**Films with (110) faces: work function, density of states near the Fermi level and mean nearest-neighbour distance**

Below are the work function, density of states near the Fermi level and mean nearest-neighbour distance of 16 films with (110) faces, each obtained from a PBE calculation in Quantum ESPRESSO.

```
crystal	crystal structure	film	work function (eV)	DOS within 0.2 eV of the Fermi level (states/eV per atom)	mean nearest-neighbour distance (Å)
Fe3C2(110)	I4/mmm	4.0 Å	4.856	0.677	1.89
Mo6C5(110)	C2/m	8.9 Å	4.056	0.478	2.01
HfTi3N4(110)	P4/mmm	8.7 Å	2.551	0.506	2.06
Hf3TiC2N2(110)	P4mm	6.8 Å	3.030	0.254	2.18
TiVSi4(110)	F222	8.1 Å	4.131	0.670	2.47
NbAl3Pt2(110)	Pmc2_1	7.4 Å	4.524	0.526	2.50
FeCu3(110)	P4/mmm	5.4 Å	4.487	0.731	2.51
Ni2AuIr(110)	Pmmm	8.7 Å	5.218	1.446	2.56
Al2RhRu(110)	P4/mmm	10.6 Å	4.726	0.678	2.56
AlRu(110)	CsCl type	17.0 Å	4.708	0.902	2.59
TiRu(110)	CsCl type	6.5 Å	4.572	0.756	2.62
AlPt(110)	P4/mmm	13.7 Å	4.823	0.334	2.63
HfPd2(110)	I4/mmm	4.8 Å	4.178	0.631	2.66
Si2Sn3(110)	–	10 Å, Si at the surface	4.782	0.658	2.82
Ag3Hg2Pb5(110)	–	13 Å, Hg at the surface	4.097	0.499	3.15
SrHg(110)	CsCl type	5.7 Å	2.744	0.773	3.32
```

Fe3C2(110) sits at the bottom in mean nearest-neighbour distance with 1.89 Å. SrHg(110) sits at the top with 3.32 Å. Across these crystals, the density of states near the Fermi level does not follow the mean nearest-neighbour distance in any clear way. AlRu(110) and AlPt(110) have nearly the same mean nearest-neighbour distance (2.59 Å and 2.63 Å) but clearly different density of states near the Fermi level (0.902 states/eV per atom and 0.334 states/eV per atom).